## Volume per atom, density and formation energy of crystals of space group I-4m2

This table holds calculated values of volume per atom, density and formation energy for 8 crystals of space group I-4m2. The calculations used PBEsol and were run in Quantum ESPRESSO. Unlike the other columns, the mean atomic mass comes from the formula and not from the calculations.

| crystal | mean atomic mass (u) | volume per atom (Å³) | density (g/cm³) | formation energy (eV/atom) |
|---|---|---|---|---|
| Al3Ga5N8 | 34 | 11.0 | 5.093 | -0.95 |
| ScGaIn2N4 | 50 | 11.5 | 7.232 | -0.43 |
| CsTlOs4O12 | 72 | 14.3 | 8.320 | -1.19 |
| Zn4CdSe5 | 77 | 23.4 | 5.459 | -0.63 |
| Ga7SbAs6 | 76 | 23.5 | 5.350 | -0.27 |
| In5As4P | 90 | 27.6 | 5.439 | -0.19 |
| Sc2GeTe4 | 96 | 28.0 | 5.709 | -0.82 |
| In3BiP2 | 103 | 29.1 | 5.843 | -0.05 |

In3BiP2 reaches the largest volume per atom in the table (29.1 Å³), while Al3Ga5N8 has the smallest (11.0 Å³). Crystals with a higher mean atomic mass mostly have a larger volume per atom as well. Zn4CdSe5 and Ga7SbAs6 go against this tendency. Zn4CdSe5 has the higher mean atomic mass (77 u against 76 u), yet its volume per atom, 23.4 Å³, is smaller than that of Ga7SbAs6, 23.5 Å³. The mean volume per atom is 15.3 Å³ for the 3 crystals that contain gallium and 24.5 Å³ for the remaining ones.